For 10 crystals that contain tungsten, the density and mean nearest-neighbour distance come from calculations with vdW-DF3-opt2 in Quantum ESPRESSO 7.5. The table collects them. The mean atomic mass column is not computed. It is fixed by the chemical formula.

| crystal | structure | density (g/cm³) | mean atomic mass (u) | mean nearest-neighbour distance (Å) |
|---|---|---|---|---|
| WO3 | P4/nmm | 6.861 | 58 | 1.831 |
| W2N3 | P6_3/mmc | 12.177 | 82 | 2.057 |
| Al2W2S5O3 | Imm2 | 5.743 | 52 | 2.078 |
| AlWS4 | C2/m | 5.163 | 57 | 2.333 |
| AlGaW2S8 | Cm | 5.406 | 60 | 2.334 |
| GaWS4 | C2/m | 5.665 | 64 | 2.345 |
| WS2 | P6_3/mmc | 7.684 | 83 | 2.415 |
| Ti3Ru2W | P4/mmm | 9.913 | 88 | 2.668 |
| Ti3Al2W | P4/mmm | 6.615 | 64 | 2.734 |
| NbW | Cmmm | 13.826 | 138 | 2.782 |

As a tendency, the mean nearest-neighbour distance is larger in crystals whose mean atomic mass is higher. W2N3 and AlGaW2S8 go against this. W2N3 has a higher mean atomic mass (82 u against 60 u), yet its mean nearest-neighbour distance is smaller (2.057 Å against 2.334 Å). The largest mean nearest-neighbour distance belongs to NbW, at 2.782 Å. The smallest belongs to WO3, at 1.831 Å.